**Minimum direct gap and electron affinity calculated for sheets that contain iodine**

We consider 13 sheets that contain iodine. Their minimum direct gap and electron affinity were calculated at the HSE06 level with VASP 6.6.1 and are listed in the table. Relaxation of the crystal structures had been carried out earlier, with PBE+D3(BJ).

| crystal | form | minimum direct gap (eV) | electron affinity (eV) |
|---|---|---|---|
| InAgI4 | single layer | 1.878 | 4.651 |
| NbIBrO | 2 layers | 1.826 | 4.219 |
| Bi2PICl2 | 2 layers | 1.679 | 3.865 |
| SbI3 | 3 layers | 2.629 | 3.832 |
| BiI3 | single layer | 3.506 | 3.784 |
| BiSbI6 | single layer | 3.077 | 3.774 |
| CdI2 | 3 layers | 3.457 | 3.640 |
| AgI | 3 layers | 2.531 | 3.611 |
| PbI2 | 2 layers | 3.224 | 3.611 |
| CuI | 4 layers | 2.949 | 2.624 |
| MgI2 | parallel, I over I | 4.954 | 2.503 |
| LaIO | 2 layers | 4.669 | 2.481 |
| SrIF | single layer | 5.755 | 1.750 |

Of all entries, SrIF shows the largest minimum direct gap and Bi2PICl2 the smallest, at 5.755 eV and 1.679 eV respectively. Crystals with a larger electron affinity tend to have a smaller minimum direct gap, although the trend is not strict. Compared with CuI, BiI3 has a larger electron affinity (3.784 eV versus 2.624 eV) but a minimum direct gap that is larger (3.506 eV versus 2.949 eV), contrary to the general tendency.